**Computed energy above the bulk and mean nearest-neighbour distance for single layers**

What follows is a set of 11 single layers, with the energy above the bulk and mean nearest-neighbour distance of each worked out by calculation with SevenNet-0+D3(BJ) in SevenNet 0.13.0.

```
crystal     energy above the bulk (J/m²)  mean nearest-neighbour distance (Å)
PtS2                                0.72                                2.395
Sb4Se3S3                            0.55                                2.600
W2Se3S                              0.54                                2.473
Ge2CO2                              0.48                                1.848
MnBi2Te4                            0.43                                2.963
Bi2Te3                              0.42                                3.090
Bi3SbTe4S2                          0.41                                2.906
In2Cd2O5                            0.39                                2.250
Pt2Sn3S10                           0.38                                2.469
Ga2In2SeS3                          0.29                                2.408
LaYGeI2                             0.19                                3.054
```

In this table, the energy above the bulk does not rise or fall in any consistent way with the mean nearest-neighbour distance. The mean nearest-neighbour distance spans the range from 1.848 Å for Ge2CO2 to 3.090 Å for Bi2Te3. Although PtS2 and Ga2In2SeS3 barely differ in mean nearest-neighbour distance (2.395 Å and 2.408 Å), their energy above the bulk is clearly different (0.72 J/m² and 0.29 J/m²).